The table below lists the net spin moment per atom, surface energy, mean nearest-neighbour distance and density of states near the Fermi level of 7 films with (001) faces, all calculated with PBEsol in the unnamed code.

```
crystal       crystal structure    film  net moment per atom (μB)  surface energy (J/m²)  mean nearest-neighbour distance (Å)  DOS within 0.2 eV of the Fermi level (states/eV per atom)
FeCo(001)                  Imma  11.9 Å                       2.2                    2.6                                2.391                                                       0.78
Co(001)                     fcc   3.5 Å                       1.8                    2.9                                2.335                                                       1.23
Co2Cu(001)                 P2/m   6.1 Å                       1.2                    2.0                                2.400                                                       1.01
NiPd(001)                  C2/m   8.6 Å                       0.5                    2.1                                2.494                                                       1.49
Sr2CrO4(001)             I4/mmm   6.3 Å                       0.3                    0.7                                2.104                                                       0.42
Sr2VO4(001)              I4/mmm   6.3 Å                       0.1                    0.7                                2.117                                                       0.39
GaMo4S8(001)              F-43m   9.7 Å                       0.0                    0.5                                2.306                                                       0.41
```

- As a rule, though not in every case, the crystals with a larger net spin moment per atom are also those with a higher surface energy.
- A counterexample is FeCo(001), whose net spin moment per atom (2.2 μB) is larger than that of Co(001) (1.8 μB) but whose surface energy (2.6 J/m²) is lower than the value for Co(001) (2.9 J/m²).
- Averaged over the 3 crystals that contain cobalt, the net spin moment per atom is 1.7 μB, whereas the remaining crystals average 0.2 μB.
- Across the table, the net spin moment per atom ranges from 0.0 μB for GaMo4S8(001) to 2.2 μB for FeCo(001).